Density of states near the Fermi level and defect formation energy across hafnium vacancies in crystals that contain carbon

Below are density of states near the Fermi level and defect formation energy of 9 hafnium vacancies in crystals that contain carbon. The values come from r2SCAN calculations run in GPAW.

| crystal | crystal structure | defect | DOS within 0.4 eV of the Fermi level (states/eV per atom) | defect formation energy (eV) |
|---|---|---|---|---|
| HfTaC2 | R-3m | Hf vacancy, cell of 27 atoms | 0.184 | 6.0 |
| Hf2TiC2N | I4mm | Hf vacancy (next to 5 C and 1 N), cell of 29 atoms | 0.237 | 7.4 |
| Hf3Al2WC2 | P3m1 | Hf vacancy (site 2 of 3), cell of 31 atoms | 0.433 | 5.8 |
| Hf2Mo2C3 | R3m | Hf vacancy (3-fold site), cell of 27 atoms | 0.446 | 3.9 |
| Hf4BC3 | Pm-3m | Hf vacancy (next to 6 C), cell of 31 atoms | 0.343 | 10.1 |
| SrHfB2C2 | P-3m1 | Hf vacancy, cell of 23 atoms | 0.183 | 1.3 |
| Hf2CN | P4/mmm | Hf vacancy (next to 2 C and 4 N), cell of 31 atoms | 0.167 | 4.1 |
| HfNbAlC | P-3m1 | Hf vacancy, cell of 31 atoms | 0.454 | 5.9 |
| HfTa2C3 | P-3m1 | Hf vacancy, cell of 23 atoms | 0.236 | 6.0 |

Defect formation energy and density of states near the Fermi level show no clear relation in this table. Compare the Hf vacancy in HfNbAlC and the Hf vacancy in HfTa2C3: defect formation energy nearly equal at 5.9 eV and 6.0 eV, density of states near the Fermi level well apart at 0.454 states/eV per atom and 0.236 states/eV per atom. Of all entries, the Hf vacancy in Hf4BC3 shows the highest defect formation energy (10.1 eV) and the Hf vacancy in SrHfB2C2 the lowest (1.3 eV). Defects here carry no charge. Energies are given for atoms exchanged with the pure elements.